This table contains calculated values of density, elastic constant C33 and Young's modulus for 6 crystals of space group P-4m2. The calculations used r2SCAN+rVV10 and were carried out in VASP.

| crystal | density (g/cm³) | C33 (GPa) | Young's modulus (GPa) |
|---|---|---|---|
| InAlSb2 | 5.02 | 75 | 68.17 |
| HfSiC2 | 7.37 | 302 | 130.91 |
| TiSiC2 | 3.55 | 316 | 187.51 |
| Cd2SeS | 5.19 | 69 | 41.94 |
| SiGeSn2 | 5.05 | 99 | 97.16 |
| Mg2SeS | 2.75 | 69 | 51.43 |

Of all entries, HfSiC2 has the highest density, 7.37 g/cm³, and Mg2SeS the lowest, 2.75 g/cm³. The values of elastic constant C33 and density in the table are not related in a clear way.